# Computed band gaps for crystals of space group P3m1

We ran evGW0@r2SCAN calculations in VASP for 10 crystals of space group P3m1. The table shows the resulting band gaps. The relaxed structures come from HSE06. The column with mean atomic mass needs no calculation. The formula fixes it.

| crystal | band gap (eV) | mean atomic mass (u) |
|---|---|---|
| GaAlAs2 | 1.84 | 61.64 |
| GaAlSb2 | 1.11 | 85.06 |
| GaAlP2 | 2.37 | 39.66 |
| InAlN2 | 2.34 | 42.45 |
| SrGaSiH | 1.08 | 46.61 |
| AlGa2N3 | 4.20 | 34.74 |
| Ti3SiO8 | 6.90 | 24.97 |
| AlInAs2 | 1.55 | 72.91 |
| InAlSb2 | 1.29 | 96.33 |
| AlInP2 | 2.38 | 50.94 |

Across the table, the band gap ranges from 1.08 eV for SrGaSiH to 6.90 eV for Ti3SiO8. Where the band gap is larger, the mean atomic mass is usually lower. AlInAs2 and SrGaSiH break the trend. With 1.55 eV, the band gap of AlInAs2 is larger than the 1.08 eV of SrGaSiH. The mean atomic mass of AlInAs2 is higher, though: 72.91 u against 46.61 u.